Here we look at 13 crystals of three elements. Their band gaps were calculated with G0W0@PBE, using ABINIT, and are given in the table. Before these calculations, the crystal structures had been relaxed with PBE. We did not need any calculation for the mean atomic mass, because it comes straight from the formula.

```
crystal                    band gap (eV)  mean atomic mass (u)
CuAuO (Cmme)                       0.496                 92.17
Zn2TeS (P-4m2)                     1.563                 72.60
Cd2TeS (P-4m2)                     1.104                 96.12
MgZnTe2 (P-4m2)                    2.345                 86.22
ScNbO4 (P-4m2)                     2.907                 33.64
ScInO3 (P3m1)                      3.087                 41.55
Sr2SeS (P4/mmm)                    3.756                 71.57
Zn3Se2S (P3m1)                     1.920                 64.36
LiTaO3 (cubic perovskite)          3.683                 47.18
CsNaS (P4/nmm)                     3.789                 62.65
SrZrO3 (P4mm)                      4.955                 45.37
CaTiO3 (R3m)                       4.139                 27.19
ScAlN2 (P3m1)                      3.940                 24.99
```

When we compare the mean atomic mass with the band gap, we see that a higher mean atomic mass usually comes with a smaller band gap. One case that goes against this is CsNaS compared with ScNbO4. With a mean atomic mass of 62.65 u against 33.64 u, CsNaS has the higher mean atomic mass, but its band gap of 3.789 eV is larger than the 2.907 eV of ScNbO4.